Mean nearest-neighbour distance, minimum direct gap, electron affinity and ionisation energy for sheets that contain chlorine

Each row holds one of 11 sheets that contain chlorine. The columns give the mean nearest-neighbour distance, minimum direct gap, electron affinity and ionisation energy, calculated with r2SCAN+D3(BJ) in GPAW 26.7.0.

\begin{tabular}{lrrrrr}
\hline
crystal & form & mean nearest-neighbour distance (Å) & minimum direct gap (eV) & electron affinity (eV) & ionisation energy (eV) \\
\hline
GaTeCl & 2 layers & 2.34 & 2.8 & 4.219 & 6.873 \\
Mg3ICl5 & 2 layers & 2.54 & 5.7 & 1.833 & 7.523 \\
BiClO & 2 layers & 2.56 & 3.7 & 4.646 & 7.708 \\
BeCl2 & 2 layers & 2.26 & 6.9 & 1.505 & 8.000 \\
AlCl3 & 2 layers & 2.32 & 6.1 & 2.148 & 8.197 \\
CdCl2 & 5 layers & 2.64 & 4.3 & 4.017 & 8.290 \\
CaZnCl4 & single layer & 2.52 & 5.0 & 3.425 & 8.331 \\
CaCdCl4 & single layer & 2.66 & 4.9 & 3.577 & 8.423 \\
CaMg2Cl6 & 2 layers & 2.52 & 6.1 & 2.455 & 8.486 \\
MgCl2 & single layer & 2.50 & 7.1 & 1.559 & 8.644 \\
YCl3 & single layer & 2.64 & 5.6 & 3.201 & 8.753 \\
\hline
\end{tabular}

In most cases, the crystal with the larger electron affinity has the smaller minimum direct gap. Some pairs break this pattern. CaMg2Cl6 and Mg3ICl5 form an exception. The electron affinity of CaMg2Cl6 is 2.455 eV, against 1.833 eV for Mg3ICl5. The minimum direct gap of CaMg2Cl6 is 6.1 eV, which is larger than the 5.7 eV of Mg3ICl5. Split the table by whether the crystals contain magnesium. The 3 that do have a mean electron affinity of 1.949 eV. The others average 3.342 eV.